In this section I turn to 6 crystals that contain copper. Their density of states at the Fermi level and Fermi velocity, as listed below, come from calculations with LDA that I carried out in SIESTA 5.4.2. Before these calculations, I relaxed the structures with a different method, PBEsol. The mean atomic mass in the table is not a result of the calculations. It follows directly from the chemical formula.

<table>
<tr><th>crystal</th><th>DOS at the Fermi level (states/eV per atom)</th><th>mean Fermi velocity (×10⁵ m/s)</th><th>mean atomic mass (u)</th></tr>
<tr><td>AlCuIr (P3m1)</td><td>0.39</td><td>5.8</td><td>94</td></tr>
<tr><td>AlCuRh (P3m1)</td><td>0.44</td><td>5.7</td><td>64</td></tr>
<tr><td>TiCu (P4/nmm)</td><td>0.60</td><td>3.8</td><td>56</td></tr>
<tr><td>AlCoCu (P3m1)</td><td>1.04</td><td>2.3</td><td>50</td></tr>
<tr><td>AlNiCu (P3m1)</td><td>0.48</td><td>5.4</td><td>50</td></tr>
<tr><td>ZnCuO2 (P4/mmm)</td><td>0.35</td><td>4.8</td><td>40</td></tr>
</table>

By and large, density of states at the Fermi level and Fermi velocity run against each other in this table. I note an exception in AlCuRh and ZnCuO2. Although AlCuRh has a higher density of states at the Fermi level (0.44 states/eV per atom) than ZnCuO2 (0.35 states/eV per atom), its Fermi velocity of 5.7 ×10⁵ m/s is higher than the 4.8 ×10⁵ m/s found for ZnCuO2. No crystal in the table exceeds AlCuIr in Fermi velocity (5.8 ×10⁵ m/s), and none falls below AlCoCu (2.3 ×10⁵ m/s).